The following table lists 11 point defects in crystals that contain tin together with their density of states near the Fermi level and defect formation energy, values that were obtained from r2SCAN calculations carried out in the unnamed plane-wave code.

| crystal | crystal structure | defect | DOS within 0.4 eV of the Fermi level (states/eV per atom) | defect formation energy (eV) |
|---|---|---|---|---|
| Ge2Sn | P3m1 | Ge-on-Sn antisite (site 2 of 2), cell of 24 atoms | 0.06 | -0.075 |
| Si4Ge3Sn | P3m1 | Si vacancy (next to 4 Si), cell of 31 atoms | 0.12 | 3.368 |
| Si3Sn | R-3m | Sn interstitial, cell of 33 atoms | 0.13 | 3.671 |
| GeSn2C | P-4m2 | Sn interstitial, cell of 33 atoms | 0.17 | 2.692 |
| CuSn | NiAs type | Cu vacancy, cell of 31 atoms | 0.30 | 0.519 |
| CuAu5Sn6 | R-3 | Sn vacancy, cell of 23 atoms | 0.35 | 1.090 |
| Ti5SnN6 | C2/m | Ti vacancy (site 3 of 3), cell of 23 atoms | 0.35 | 2.275 |
| PtSn4 | Ccce | Sn vacancy, cell of 29 atoms | 0.36 | 0.787 |
| Cu6SnO8 | Fm-3m | Sn interstitial, cell of 31 atoms | 0.47 | 1.215 |
| YSn3 | Cu3Au type | Sn interstitial, cell of 33 atoms | 0.49 | 3.777 |
| Ni3Cu2AgSn2 | Cmmm | Sn vacancy (site 1 of 2), cell of 31 atoms | 0.51 | 1.889 |

The highest density of states near the Fermi level in the table is found for the Sn vacancy in Ni3Cu2AgSn2, namely 0.51 states/eV per atom, and the lowest for the Ge-on-Sn antisite in Ge2Sn, namely 0.06 states/eV per atom. In this table, the density of states near the Fermi level and the defect formation energy do not appear to be related in any clear way. For the 3 crystals that contain germanium, the density of states near the Fermi level averages 0.12 states/eV per atom, whereas for the remaining crystals it averages 0.37 states/eV per atom.

The defects considered here are neutral, and their energies refer to atoms exchanged with the pure elements.